**Data for crystals that contain phosphorus: calculated band gap and volume per atom**

This table collects calculated band gap and volume per atom for 17 crystals that contain phosphorus. The method throughout is SCAN+rVV10, and the program is VASP 6.6.1. The mean atomic mass listed here follows from the formula alone and is not an output of the calculations.

| crystal | band gap (eV) | volume per atom (Å³) | mean atomic mass (u) |
|---|---|---|---|
| AlBPN (Pmc2_1) | 0.00 | 10.7 | 20.7 |
| AlGaPN (Pmc2_1) | 0.51 | 15.0 | 35.4 |
| Al2GaP3 (Imm2) | 1.85 | 20.3 | 36.1 |
| AlGeP (P3m1) | 0.91 | 21.1 | 43.5 |
| Al3CuP2Se2 (P-4m2) | 1.16 | 20.8 | 45.5 |
| Al4SbAs2P (P-42m) | 0.86 | 23.6 | 51.3 |
| Mg2GeSnAs2P2 (C2) | 1.45 | 24.5 | 56.5 |
| CdGeP2 (I-42d) | 1.18 | 22.2 | 61.7 |
| AlIn3P4 (P3m1) | 1.50 | 24.1 | 61.9 |
| MoP (WC type) | 0.00 | 14.3 | 63.5 |
| Al4InSb4P (I-4) | 1.36 | 28.0 | 74.1 |
| CuAu2PS4 (I-4) | 0.56 | 19.0 | 77.1 |
| Mo3As2P (P-62c) | 0.00 | 15.3 | 78.1 |
| Mo6As5P (P-62m) | 0.00 | 15.5 | 81.8 |
| Ga4InSb4P (I-4) | 0.26 | 27.5 | 91.2 |
| TaP (I4_1md) | 0.00 | 15.5 | 106.0 |
| GaAu5P (P4/mmm) | 0.00 | 17.2 | 155.1 |

Of the crystals listed, 3 contain molybdenum. Their mean band gap is 0.00 eV, while that of the others is 0.83 eV. Broadly, the volume per atom follows the band gap: a larger band gap mostly goes with a larger volume per atom. One exception is Al2GaP3. Its band gap is larger than that of Ga4InSb4P (1.85 eV against 0.26 eV), yet its volume per atom is smaller (20.3 Å³ against 27.5 Å³).